Crystals that contain magnesium: volume per atom and density

We ran PBE calculations in VASP on 12 crystals that contain magnesium, and what you see in the table are the resulting volume per atom and density. Keep in mind that the mean atomic mass comes from the formula, not from the calculations.

| crystal | mean atomic mass (u) | volume per atom (Å³) | density (g/cm³) |
|---|---|---|---|
| Mg2Ir (R-3m) | 80.28 | 17.49 | 7.62 |
| Mg3IrSn2 (P4/mmm) | 83.76 | 20.99 | 6.63 |
| MgCd2O3 (P-3m1) | 49.52 | 12.47 | 6.59 |
| MgZn3O4 (Pm-3m) | 35.56 | 10.06 | 5.87 |
| MgZnTe3 (cubic perovskite) | 94.50 | 30.36 | 5.17 |
| MgCd3Se3 (P-6m2) | 85.49 | 35.13 | 4.04 |
| MgSbP (P-3m1) | 59.01 | 25.09 | 3.91 |
| MgZrH5 (P4/mmm) | 17.22 | 7.77 | 3.68 |
| CaMg2F (P6_3/mmc) | 26.92 | 22.34 | 2.00 |
| MgH2 (I4/mmm) | 8.77 | 8.88 | 1.64 |
| MgH2 (Cmce) | 8.77 | 9.04 | 1.61 |
| Mg3H2 (Pm-3m) | 14.99 | 16.28 | 1.53 |

Now compare density with mean atomic mass: crystals with a higher density mostly have a higher mean atomic mass too. If you compare Mg2Ir with MgZnTe3, it goes against the trend. Mg2Ir has the higher density (7.62 g/cm³ against 5.17 g/cm³), and still its mean atomic mass (80.28 u) is lower than that of MgZnTe3 (94.50 u). The density of MgZnTe3 is lower than that of Mg2Ir, even with heavier atoms. That comes down entirely to space: the volume per atom is 30.36 Å³ for MgZnTe3 and 17.49 Å³ for Mg2Ir. The density spans from 1.53 g/cm³ for Mg3H2 up to 7.62 g/cm³ for Mg2Ir. The 4 crystals that contain hydrogen have a mean density of 2.12 g/cm³, and the rest have one of 5.23 g/cm³.